The table lists the lattice parameter c and band gap of 13 crystals of space group Pnma that contain selenium, calculated with PBE+D3(BJ) in VASP.

```
crystal    c (Å)  band gap (eV)
CuSbSe2  14.7133          0.433
MoTeSe   12.9501          0.000
P2Se3    12.2569          0.336
BiSbSe3  11.4593          0.731
Bi2Se3   11.4300          0.871
Sb2Se2S  11.2134          0.888
Sb2SeS2  10.9811          0.936
As2Se3   10.7431          0.584
ScSbSe3  10.7029          0.961
SbAsSe3  10.6626          0.407
SbSeI    10.3933          1.311
SbSeBr   10.2266          1.197
InSeBr    9.7967          1.132
```

Across the table the lattice parameter c ranges from 9.7967 Å for InSeBr to 14.7133 Å for CuSbSe2. The lattice parameter c and the band gap tend to move in opposite directions: where the lattice parameter c is larger, the band gap is usually smaller. An exception appears with Bi2Se3, whose lattice parameter c of 11.4300 Å exceeds that of SbAsSe3 (10.6626 Å). Its band gap, 0.871 eV, is nevertheless larger than that of SbAsSe3, 0.407 eV. Similar lattice parameters c do not imply similar band gaps: ScSbSe3 and SbAsSe3 have lattice parameters c of 10.7029 Å and 10.6626 Å but band gaps of 0.961 eV and 0.407 eV.